Below are the bulk modulus, volume per atom and density of 8 crystals that contain aluminium. Every value was computed with PET-MAD-S 1.6 using UPET.

```
crystal,structure,bulk modulus (GPa),volume per atom (Å³),density (g/cm³)
Al5InSb5As,Pm,51.6,29.3,4.4
Al2CuAgTe4,P1,47.3,29.2,5.2
TiNbAlC,R3m,153.4,14.2,5.2
V6AlSiC4,P-6m2,195.9,10.7,5.3
AlGa5InSb7,R3m,47.3,29.8,5.3
Ti3Al2Mo3C4,P-3m1,161.8,12.4,5.9
AlIn3Sb3As,Pmmm,56.0,25.7,6.6
Al5PtW2,P4/mmm,171.6,15.1,9.6
```

There is a general tendency here: where the bulk modulus is higher, the volume per atom is usually smaller. Comparing Al5InSb5As and Al2CuAgTe4 shows an exception. The bulk modulus is higher for Al5InSb5As (51.6 GPa) than for Al2CuAgTe4 (47.3 GPa). The volume per atom, however, is larger for Al5InSb5As (29.3 Å³) than for Al2CuAgTe4 (29.2 Å³). The mean bulk modulus is 170.4 GPa for the 3 crystals that contain carbon and 74.8 GPa for all the others.